Crystals that contain copper and their volume per atom and density

The table below covers 16 crystals that contain copper. The volume per atom and density in it were calculated with PBE+D3(BJ), using VASP. Keep in mind that the mean atomic mass comes from the formula, not from the calculations.

| crystal | volume per atom (Å³) | density (g/cm³) | mean atomic mass (u) |
|---|---|---|---|
| CuI (P-3m1) | 25.59 | 6.2 | 95.22 |
| CuI (P4/nmm) | 25.19 | 6.3 | 95.22 |
| Tl3Cu (Cu3Au type) | 24.64 | 11.4 | 169.17 |
| CuCl (wurtzite) | 19.05 | 4.3 | 49.50 |
| CuSi12 (P-62m) | 18.64 | 2.7 | 30.81 |
| CuAu3 (Cu3Au type) | 15.87 | 17.1 | 163.61 |
| Al2Cu (I4/mmm) | 15.51 | 4.2 | 39.17 |
| CuAu (P4/mmm) | 14.34 | 15.1 | 130.26 |
| Cu3N (ReO3 type) | 13.59 | 6.3 | 51.16 |
| CuO2 (P4/mmm) | 13.14 | 4.0 | 31.85 |
| CuPd (CsCl type) | 13.09 | 10.8 | 84.98 |
| Cu2O (Pn-3m) | 12.91 | 6.1 | 47.70 |
| ZnCu (CsCl type) | 12.40 | 8.6 | 64.46 |
| CuO (zinc blende) | 11.33 | 5.8 | 39.77 |
| CuO (Cccm) | 10.90 | 6.1 | 39.77 |
| CuO (rock salt) | 9.30 | 7.1 | 39.77 |

The density spans from 2.7 g/cm³ for CuSi12 up to 17.1 g/cm³ for CuAu3. Now compare mean atomic mass with density: crystals with a higher mean atomic mass mostly have a higher density too. Not every crystal fits, though. CuI (P-3m1) has a mean atomic mass of 95.22 u against 39.77 u for CuO (rock salt), but its density, at 6.2 g/cm³, is lower than the 7.1 g/cm³ of CuO (rock salt). Why is CuI (P-3m1) less dense than CuO (rock salt) when its atoms are heavier? Because each atom occupies 25.59 Å³, against 9.30 Å³ for CuO (rock salt). Density is mass over volume, so the extra space more than makes up for the extra mass.